### Calculated maximum atomic spin moment and maximum gap near the Fermi level of point defects in crystals that contain aluminium

The table below lists the maximum atomic spin moment and maximum gap near the Fermi level of 7 point defects in crystals that contain aluminium, all calculated with PBE in VASP 6.6.1. All structures entering these calculations had previously been relaxed with LDA.

| crystal | crystal structure | defect | max. spin moment of an atom (μB) | max. gap near the Fermi level (eV) |
|---|---|---|---|---|
| ScAlN2 | R3m | C-doped, cell of 28 atoms | 0.350 | 1.5 |
| AlBAs2 | R3m | As vacancy (next to 1 B), cell of 27 atoms | 0.249 | 0.4 |
| MgAl2O4 | spinel | Mg vacancy, cell of 27 atoms | 0.369 | 5.0 |
| YAl3O6 | R3 | Al vacancy (site 1 of 3), cell of 39 atoms | 0.349 | 5.0 |
| Al2PN | R3m | P vacancy, cell of 27 atoms | 0.105 | 0.3 |
| Sc2Al2InN5 | R3m | Zn-doped, cell of 40 atoms | 0.129 | 1.2 |
| AlBN2 | P-4m2 | N vacancy, −1.2% biaxial strain in the (001) plane, cell of 63 atoms | 0.129 | 2.0 |

Of the crystals listed, the Mg vacancy in MgAl2O4 has the largest maximum atomic spin moment (0.369 μB), while the smallest maximum atomic spin moment belongs to the P vacancy in Al2PN (0.105 μB). In these crystals, a larger maximum atomic spin moment generally goes along with a larger maximum gap near the Fermi level. A counterexample is provided by the As vacancy in AlBAs2, whose maximum atomic spin moment of 0.249 μB is larger than the 0.129 μB of the N vacancy in AlBN2, while its maximum gap near the Fermi level of 0.4 eV is smaller than that of the N vacancy in AlBN2, which is 2.0 eV. C-doped ScAlN2 and the Al vacancy in YAl3O6 have almost the same maximum atomic spin moment, 0.350 μB and 0.349 μB, yet their values of the maximum gap near the Fermi level differ clearly, at 1.5 eV and 5.0 eV. Separating the table into the 4 crystals that contain nitrogen and the rest gives mean values of the maximum atomic spin moment of 0.178 μB and 0.322 μB respectively.